Distance to the site's neighbours and change in volume per atom of point defects in crystals that contain silicon

For 16 point defects in crystals that contain silicon we have calculated the distance to the site's neighbours and change in volume per atom with PET-MAD-S 1.6, using UPET, and the results are collected in the following table.

| crystal | crystal structure | defect | mean distance to neighbours (Å) | change in volume (%) |
|---|---|---|---|---|
| Si3Ge | C2/m | 25% P | 2.37 | -1.722 |
| WSi2 | I4/mmm | 20% V | 2.56 | -1.394 |
| SiC | P6_3mc | 16.7% N | 1.89 | -1.310 |
| Si4SnC5 | P3m1 | 6.67% N | 1.94 | -0.866 |
| Si3Ge3SnC | Pmm2 | In-doped, cell of 32 atoms | 2.60 | -0.796 |
| Si3GeC2 | I-4m2 | N-doped, cell of 30 atoms | 1.94 | -0.177 |
| SiGe5Sn2 | P3m1 | 12.5% In | 2.57 | -0.147 |
| Si11Sn | Cm | Ga-doped, cell of 36 atoms | 2.46 | 0.271 |
| Si5PbC6 | P3m1 | Ga-doped, cell of 36 atoms | 2.05 | 0.927 |
| Si3Ge4 | R3m | Sn-doped, cell of 42 atoms | 2.56 | 1.229 |
| SiGeO4 | P-42_1m | Ga-doped, cell of 24 atoms | 1.93 | 1.459 |
| Y5Si3 | P6_3/mcm | In-doped, cell of 32 atoms | 3.28 | 1.476 |
| Si4GeC3 | P-43m | 16.7% H | 2.18 | 1.831 |
| HfNbSi2O8 | I-4m2 | In-doped, cell of 36 atoms | 1.95 | 3.033 |
| SiGe2C | Pmm2 | Al-doped, cell of 32 atoms | 2.43 | 4.790 |
| Si5GeC4 | I-4m2 | 25% P | 2.22 | 25.420 |

In the table, Si5GeC4 with 25% P has the largest change in volume per atom and Si3Ge with 25% P the smallest, with values of 25.420 % and -1.722 % respectively. For these crystals, knowing the change in volume per atom tells us little about the distance to the site's neighbours, since the two are not clearly related here. A similar change in volume per atom does not guarantee a similar distance to the site's neighbours. For Ga-doped SiGeO4 and In-doped Y5Si3 the change in volume per atom is 1.459 % and 1.476 %, but the distance to the site's neighbours is 1.93 Å and 3.28 Å.